A table of lattice thermal conductivity at 300 K, density and volume per atom for crystals of three elements

Using UPET 0.3.1 with PET-MAD-S 1.6, the lattice thermal conductivity at 300 K, density and volume per atom were calculated for 6 crystals of three elements. The table below shows what came out. The mean atomic mass is given for reference. It follows from the formula and is not something the calculations produce.

```
crystal  structure  lattice thermal conductivity at 300 K (W/(m K))  density (g/cm³)  mean atomic mass (u)  volume per atom (Å³)
Li8SnO6        R-3                                             4.86             3.44                 18.01                   8.7
Al2SbP        P3m1                                            31.28             3.46                 51.67                  24.8
Zn2SeS       P-4m2                                            19.31             4.75                 60.45                  21.1
Sr2TiO4     I4/mmm                                             6.02             5.00                 41.01                  13.6
MgMoN2    P6_3/mmc                                            49.53             6.40                 37.07                   9.6
LaTaO4        P2/c                                             5.64             7.74                 63.98                  13.7
```

- There is a tendency in the table: where the mean atomic mass is higher, the volume per atom is usually larger as well. It is a tendency, not a strict law, so some crystals may not follow it.
- LaTaO4 does not follow this pattern. Its mean atomic mass of 63.98 u is higher than the 51.67 u of Al2SbP, yet its volume per atom, 13.7 Å³, is smaller than that of Al2SbP (24.8 Å³).
- The crystal with the largest volume per atom is Al2SbP (24.8 Å³), and the one with the smallest volume per atom is Li8SnO6 (8.7 Å³).
- On average, the volume per atom is 12.0 Å³ for the 3 crystals that contain oxygen and 18.5 Å³ for all the others.